Table of ionisation energy, electron affinity and minimum direct gap for films with (11-20) faces

The ionisation energy, electron affinity and minimum direct gap given here for 9 films with (11-20) faces come from HSEsol calculations in the unnamed code. Structures had been relaxed with r2SCAN before these calculations.

```
crystal,crystal structure,film,ionisation energy (eV),electron affinity (eV),minimum direct gap (eV)
AlInBiAs(11-20),R3m,20.1 Å,4.826,4.23,0.6
In4CdSb4S(11-20),R3m,6.8 Å,5.133,4.22,1.1
Ga4SbAsP2(11-20),R3m,10.2 Å,5.247,4.09,1.4
In5Sb2AsP2(11-20),R3m,8.7 Å,5.237,3.82,1.4
Ga2BSbAs2(11-20),P3m1,3.9 Å,5.618,3.66,2.1
HgZnTe2(11-20),R3m,4.4 Å,5.750,3.35,2.5
Y2GaInN4(11-20),R-3m,5.0 Å,3.811,3.05,0.8
Si3Sn(11-20),P3m1,"6.0 Å, H-capped",5.496,2.84,3.0
Cs2O(11-20),R-3m,10.3 Å,2.776,1.08,1.8
```

The minimum direct gap ranges from 0.6 eV for AlInBiAs(11-20) to 3.0 eV for Si3Sn(11-20). As a rule, the ionisation energy is higher where the minimum direct gap is larger. The tendency fails for Cs2O(11-20) compared with In4CdSb4S(11-20): minimum direct gap 1.8 eV against 1.1 eV, yet ionisation energy 2.776 eV against 5.133 eV, so its ionisation energy is lower despite its larger minimum direct gap. The minimum direct gap averages 1.0 eV among the 4 crystals that contain indium and 2.2 eV among the others.